**Maximum shift of a host atom, outward shift of the neighbours and defect formation energy for a set of point defects in crystals that contain silver**

For 7 point defects in crystals that contain silver, we calculated the maximum shift of a host atom, outward shift of the neighbours and defect formation energy with r2SCAN as implemented in the unnamed plane-wave code.

```
crystal     crystal structure                                      defect  max. shift of a host atom (Å)  mean outward shift of neighbours (Å)  defect formation energy (eV)
Na3Ag2Cl5                Immm  Na vacancy (site 1 of 2), cell of 29 atoms                          0.199                                  0.11                           3.9
YMgAg                   P-62m         Mg-on-Ag antisite, cell of 27 atoms                          0.151                                  0.10                           0.2
Ta2Ag                    Cmmm         Ta-on-Ag antisite, cell of 36 atoms                          0.115                                  0.00                          -1.2
MgAg2GeTe4              I-42m         Ge-on-Mg antisite, cell of 32 atoms                          0.018                                  0.00                           2.6
AgAu3                    R-3m                Ag vacancy, cell of 31 atoms                          0.046                                 -0.02                           0.6
BaAgBi               P6_3/mmc                Ba vacancy, cell of 23 atoms                          0.069                                 -0.03                           4.1
Cu5AgSn2                 Pmm2  Sn vacancy (site 1 of 2), cell of 31 atoms                          0.349                                 -0.13                           1.4
```

The defect formation energy does not follow the maximum shift of a host atom in any clear way here. Of all crystals listed, the Sn vacancy in Cu5AgSn2 has the largest maximum shift of a host atom (0.349 Å), while the Ge-on-Mg antisite in MgAg2GeTe4 has the smallest maximum shift of a host atom (0.018 Å). The defects carry no charge. Their energies are referenced to the pure elements, with which atoms are exchanged.